**Crystals of space group P4mm that contain bismuth: band gap, formation energy and lattice parameter a**

This table lists band gap, formation energy and lattice parameter a for 15 crystals of space group P4mm that contain bismuth, all calculated with PBE in GPAW.

| crystal | band gap (eV) | formation energy (eV/atom) | a (Å) |
|---|---|---|---|
| NaNbBi2O6 | 1.4 | −1.716 | 3.965 |
| NaBiCl2F2 | 2.7 | −1.871 | 4.025 |
| KLaTaBiO6 | 1.7 | −2.418 | 4.031 |
| NaBiBr2F2 | 1.5 | −1.740 | 4.102 |
| LiBiSe2 | 0.3 | −0.658 | 4.132 |
| NaBiI2F2 | 1.5 | −1.596 | 4.350 |
| SrCaRe2Bi4 | 0.0 | 0.099 | 4.437 |
| SrCaFe2Bi4 | 0.0 | −0.179 | 4.506 |
| SrCaMn2Bi4 | 0.0 | −0.247 | 4.591 |
| SrCaCu2Bi4 | 0.0 | −0.371 | 4.623 |
| SrCaCr2Bi4 | 0.0 | −0.185 | 4.644 |
| K2Ca2BiAs | 1.0 | −0.770 | 5.265 |
| NaTi2BiO6 | 2.5 | −2.407 | 5.370 |
| NaSn2BiO6 | 1.4 | −1.434 | 5.435 |
| NaHf2BiO6 | 2.8 | −2.570 | 5.857 |

Of all the crystals listed, NaHf2BiO6 comes out with the largest lattice parameter a, 5.857 Å, while NaNbBi2O6 has the smallest, 3.965 Å. If you try to line up formation energy against lattice parameter a here, no pattern really shows up. Here's a clean series where only one element changes down the group: NaBiCl2F2 4.025 Å, NaBiBr2F2 4.102 Å, NaBiI2F2 4.350 Å. Lattice parameter a climbs at each step.